### Surface energy, electron affinity, minimum direct gap and ionisation energy of films that contain platinum from calculation

Covered here: 11 films that contain platinum, each with its surface energy, electron affinity, minimum direct gap and ionisation energy as calculated by r2SCAN in VASP.

| crystal | crystal structure | film | surface energy (J/m²) | electron affinity (eV) | minimum direct gap (eV) | ionisation energy (eV) |
|---|---|---|---|---|---|---|
| K2PtC2(11-20) | P-3m1 | 5.2 Å | 0.33 | 0.351 | 1.11 | 1.234 |
| Rb2PtC2(11-20) | P-3m1 | 11.0 Å | 0.35 | 1.001 | 0.93 | 1.928 |
| Cs2PtC2(11-20) | P-3m1 | 8.6 Å | 0.35 | 1.253 | 0.91 | 2.056 |
| Na2PtC2(11-20) | P-3m1 | 9.1 Å | 0.50 | 3.119 | 0.27 | 3.382 |
| YPtSb(110) | half-Heusler | 4.6 Å | 1.19 | 3.246 | 0.23 | 3.472 |
| Ti2Pt2SiGe(11-20) | R3m | 10.4 Å | 2.19 | 4.126 | 0.21 | 4.336 |
| PdPtAs4(001) | P2_1/c | 6.0 Å | 0.91 | 4.836 | 0.47 | 5.128 |
| Rb2PtI6(111) | Fm-3m | 19.3 Å | 0.07 | 4.936 | 0.79 | 5.693 |
| Cs2PtI6(111) | Fm-3m | 6.5 Å | 0.08 | 4.473 | 1.26 | 5.713 |
| K2PtBr6(111) | Fm-3m | 17.3 Å | 0.08 | 5.056 | 1.49 | 6.519 |
| Cs2PtF6(110) | Fm-3m | 12.7 Å | 0.17 | 4.023 | 2.91 | 6.933 |

As a rule, though not always, the entries with a larger electron affinity also show a higher ionisation energy. For PdPtAs4(001) (electron affinity 4.836 eV, ionisation energy 5.128 eV) and Cs2PtF6(110) (electron affinity 4.023 eV, ionisation energy 6.933 eV), the tendency fails: the larger electron affinity belongs to PdPtAs4(001), yet its ionisation energy is lower.